## Volume per atom and density computed for crystals that contain molybdenum

For 8 crystals that contain molybdenum, the table gives the volume per atom and density as calculated in UPET 0.3.1 at the PET-OMat-S+D3(BJ) level. The mean atomic mass is not a calculated result. It follows directly from the formula.

```
crystal     structure  volume per atom (Å³)  density (g/cm³)  mean atomic mass (u)
WMoSe4             Cm                19.844            8.308                    99
Mo3SeS5            Cm                17.785            5.468                    59
W3MoTe2Se6       Pmm2                21.153            9.005                   115
WMoS4              Cm                17.572            6.426                    68
MoSeS              Cm                18.546            6.178                    69
WMoTe4             Cm                24.359            8.978                   132
MoSeS            P3m1                18.523            6.185                    69
WMo2Se3S3          Cm                18.688            6.998                    79
```

The volume per atom and the mean atomic mass tend to rise together: a larger volume per atom usually comes with a higher mean atomic mass. Mo3SeS5 and WMoS4 run counter to this tendency. The volume per atom of Mo3SeS5 (17.785 Å³) exceeds that of WMoS4 (17.572 Å³), whereas the mean atomic mass of Mo3SeS5 (59 u) is lower than that of WMoS4 (68 u). The mean volume per atom is 18.223 Å³ among the 5 crystals that contain sulfur and 21.785 Å³ among the rest.